For 16 crystals of space group R3m, the minimum direct gaps were calculated with LDA, using VASP 6.6.1, and the results are collected in the following table. The crystal structures had been relaxed with r2SCAN before these calculations. Of the quantities listed, only the mean atomic mass is obtained from the formula rather than from the calculations.

```
crystal     minimum direct gap (eV)  mean atomic mass (u)
SiC                             3.1                 20.05
GaAl3N4                         3.2                 25.84
Si2GeN4                         2.6                 26.40
ScGe3H3O6                       2.2                 27.84
ScGe3H3S6                       1.1                 35.25
Al4GaAsP4                       1.7                 37.65
K4BeAsP                         0.9                 38.76
K4MgAsP                         0.5                 40.94
AlGa4P5                         1.6                 46.07
AlGa2InP4                       0.8                 50.64
K4CdAsP                         0.7                 53.53
AlGa3As2P2                      1.0                 55.99
GaAl3As4                        1.1                 56.29
Ga7As6P                         0.4                 69.18
Zn2TeS                          0.2                 72.60
MgHgTe2                         0.2                120.02
```

On the whole, the crystals with the higher mean atomic mass are those with the smaller minimum direct gap. GaAl3As4 and K4MgAsP form an exception: with mean atomic mass values of 56.29 u and 40.94 u, the minimum direct gap of GaAl3As4 (1.1 eV) is larger than that of K4MgAsP (0.5 eV).